Below are 10 crystals that contain phosphorus with their volume per atom and density, as calculated in VASP 6.6.1 with MS1. The mean atomic mass column is taken from the formula rather than from the calculations.

```
crystal              volume per atom (Å³)  density (g/cm³)  mean atomic mass (u)
InP (zinc blende)                  26.047              4.6                    73
Ga3As2P (I-4m2)                    22.166              4.9                    65
In2AsP (P-4m2)                     27.349              5.1                    84
Cd2SnPbP4 (I-4)                    26.533              5.3                    84
MoP2 (Cmc2_1)                      14.639              6.0                    53
Nb2V2Si4As3P (I4mm)                14.860              6.1                    55
MoP (Pnma)                         14.408              7.3                    63
MoP (NiAs type)                    14.352              7.3                    63
MoP (WC type)                      14.338              7.3                    63
Ta2V2Si4As3P (I4mm)                14.799              7.8                    69
```

On the whole, the volume per atom and the density move in opposite directions: a larger volume per atom tends to come with a lower density. In2AsP and InP go the other way. Although the volume per atom of In2AsP (27.349 Å³) is larger than that of InP (26.047 Å³), the density of In2AsP (5.1 g/cm³) is higher than that of InP (4.6 g/cm³). Why is In2AsP denser than InP when it has more volume per atom? Its atoms are heavier on average, at 84 u against 73 u, and that is enough to make up for the extra volume. For MoP2 and MoP (Pnma) the volume per atom is nearly the same (14.639 Å³ vs. 14.408 Å³), but the density differs noticeably (6.0 g/cm³ vs. 7.3 g/cm³).